Calculated volume per atom and formation energy of crystals of space group P3m1 that contain niobium

This table gives calculated volume per atom and formation energy for 9 crystals of space group P3m1 that contain niobium. The method is PET-OMat-S, and the calculations were done in UPET. Unlike the other columns, the mean atomic mass needs no calculation. The formula fixes it.

\begin{tabular}{lrrr}
\hline
crystal & volume per atom (Å³) & formation energy (eV/atom) & mean atomic mass (u) \\
\hline
TaNbCrN3 & 10.146 & -0.7743 & 61 \\
Ta2Nb2C3N & 11.178 & -0.6621 & 75 \\
TaNbC2 & 11.334 & -0.5845 & 74 \\
Ta2NbCrN4 & 12.513 & -0.7086 & 70 \\
NbWMo2Si2C2 & 12.940 & -0.1537 & 69 \\
Ti3Nb2Cu5 & 15.048 & 0.1405 & 65 \\
NbGaGeC & 16.509 & 0.5063 & 62 \\
TiNb & 18.072 & 0.1495 & 70 \\
Nb2GeSn & 21.011 & 0.2492 & 94 \\
\hline
\end{tabular}

The volume per atom ranges from 10.146 Å³ for TaNbCrN3 to 21.011 Å³ for Nb2GeSn. Crystals with a larger volume per atom tend to have a higher formation energy as well. Ta2NbCrN4 and Ta2Nb2C3N go against this. Although Ta2NbCrN4 has the larger volume per atom of the two (12.513 Å³ and 11.178 Å³), its formation energy of −0.7086 eV/atom is lower than the −0.6621 eV/atom of Ta2Nb2C3N. Splitting the table helps here. The 4 crystals that contain tantalum have a mean volume per atom of 11.293 Å³, the others one of 16.716 Å³.